For 9 point defects in crystals that contain carbon I calculated the maximum shift of a host atom and maximum gap near the Fermi level with PBEsol, using GPAW, and collected the results in the table below.

| crystal | crystal structure | defect | max. shift of a host atom (Å) | max. gap near the Fermi level (eV) |
|---|---|---|---|---|
| Sr2Li2TeC | Pmn2_1 | Te interstitial, cell of 25 atoms | 1.52 | 0.4 |
| SiC5 | P3m1 | C interstitial, +0.75% biaxial strain in the (0001) plane, cell of 55 atoms | 0.47 | 0.8 |
| Si7SnC8 | Cm | Si vacancy (site 5 of 7), cell of 31 atoms | 0.33 | 1.0 |
| Si5SnC6 | P3m1 | Si vacancy (site 3 of 5), cell of 47 atoms | 0.29 | 0.5 |
| VInC2 | R3m | F interstitial, cell of 29 atoms | 0.28 | 0.8 |
| HfSiC2 | R3m | Si-on-Hf antisite, cell of 28 atoms | 0.22 | 1.2 |
| SiC | P6_3mc | C-on-Si antisite (site 2 of 2), cell of 32 atoms | 0.22 | 1.4 |
| CsBC7 | Amm2 | Cs vacancy, cell of 35 atoms | 0.16 | 0.5 |
| GeC | R3m | C vacancy (site 5 of 5), cell of 29 atoms | 0.13 | 0.5 |

For these crystals, knowing the maximum gap near the Fermi level doesn't tell you much about the maximum shift of a host atom. The largest maximum shift of a host atom in the table belongs to the Te interstitial in Sr2Li2TeC (1.52 Å). The smallest belongs to the C vacancy in GeC (0.13 Å).